# Crystals of space group Pm-3m: densities

Listed below are 11 crystals of space group Pm-3m with their densities. The values were calculated in VASP at the revPBE level. The mean atomic mass was taken from the formula and was not calculated.

| crystal | mean atomic mass (u) | density (g/cm³) |
|---|---|---|
| Li | 6.94 | 0.5 |
| B | 10.81 | 2.7 |
| Ga | 69.72 | 5.6 |
| Zn | 65.38 | 5.7 |
| Zr | 91.22 | 6.0 |
| In | 114.82 | 6.2 |
| Te | 127.60 | 6.3 |
| Cd | 112.41 | 6.6 |
| Mo | 95.95 | 8.9 |
| Ru | 101.07 | 10.5 |
| Re | 186.21 | 18.0 |

In most cases, a higher mean atomic mass went with a higher density. One counterexample was In, whose mean atomic mass of 114.82 u was higher than that of Mo, at 95.95 u. Its density, 6.2 g/cm³, was nevertheless lower than the 8.9 g/cm³ found for Mo. Although its atoms were heavier, In was the less dense of the two, because they took up more room (30.6 Å³ per atom against 17.9 Å³ for Mo). In the comparison of Te with Ru, the tendency was broken as well. The mean atomic mass of Te was higher than that of Ru (127.60 u against 101.07 u), but its density was lower (6.3 g/cm³ against 10.5 g/cm³). The atoms of Te were heavier than those of Ru, yet Te was the less dense crystal. The reason was its larger volume per atom, 33.4 Å³ compared with 16.0 Å³. The calculated density was highest for Re (18.0 g/cm³) and lowest for Li (0.5 g/cm³).